Below are 6 films with (11-20) faces with their surface energy and mean nearest-neighbour distance. The values come from calculations with MEAM, run in LAMMPS.

| crystal | crystal structure | film | surface energy (J/m²) | mean nearest-neighbour distance (Å) |
|---|---|---|---|---|
| AlN(11-20) | wurtzite | 9.4 Å | 1.784 | 1.8768 |
| Si3C(11-20) | R3m | 6.8 Å | 1.978 | 2.0020 |
| CoPt(11-20) | WC type | 6.7 Å | 2.308 | 2.5663 |
| CoPd(11-20) | R-3m | 9.2 Å | 2.036 | 2.5679 |
| FePd(11-20) | WC type | 6.8 Å | 2.041 | 2.5739 |
| Li5Mg(11-20) | P-6m2 | 7.7 Å | 0.475 | 2.9527 |

In this table, the mean nearest-neighbour distance does not clearly track the surface energy.